# Work function and mean nearest-neighbour distance: results for films with (001) faces

The table below lists work function and mean nearest-neighbour distance for 16 films with (001) faces, calculated with PBE in VASP 6.6.1.

```
crystal       crystal structure                     film  work function (eV)  mean nearest-neighbour distance (Å)
AgO(001)                 P2_1/c                    5.4 Å               6.074                               2.0742
Au2Pd3(001)                   –  10 Å, Au at the surface               5.254                               2.7856
LiNiO2(001)            I4_1/amd                    6.2 Å               4.971                               1.9404
YIn2N3(001)                Immm                    5.0 Å               4.893                               2.3451
OsSi(001)                 P2_13                   12.0 Å               4.864                               2.3841
NiAs2(001)                 Pa-3                   11.6 Å               4.714                               2.3317
PdPtTe2(001)               C2/m                    6.8 Å               4.528                               2.5838
Cu2Pt(001)                 Immm                   11.9 Å               4.477                               2.5911
W2Si3Ge(001)               Imma                    8.0 Å               4.389                               2.5563
Ni3Sn4(001)                C2/m                    5.1 Å               4.330                               2.5631
Ag3Sn(001)                 Pmmn                   15.8 Å               4.224                               2.9531
ZrNi(001)                  Cmcm                    4.0 Å               3.918                               2.4973
Lu2BiP(001)                   –   12 Å, P at the surface               3.601                               2.8303
Ti2NbN3(001)               Immm                   18.3 Å               3.414                               2.1063
MnO(001)              rock salt                    6.7 Å               3.135                               2.2234
TiN(001)              rock salt                   12.7 Å               2.919                               2.0770
```

Values of work function range from 2.919 eV for TiN(001) to 6.074 eV for AgO(001). No clear link between mean nearest-neighbour distance and work function appears in these data. A similar mean nearest-neighbour distance does not mean a similar work function: AgO(001) and TiN(001) have 2.0742 Å and 2.0770 Å, but 6.074 eV and 2.919 eV.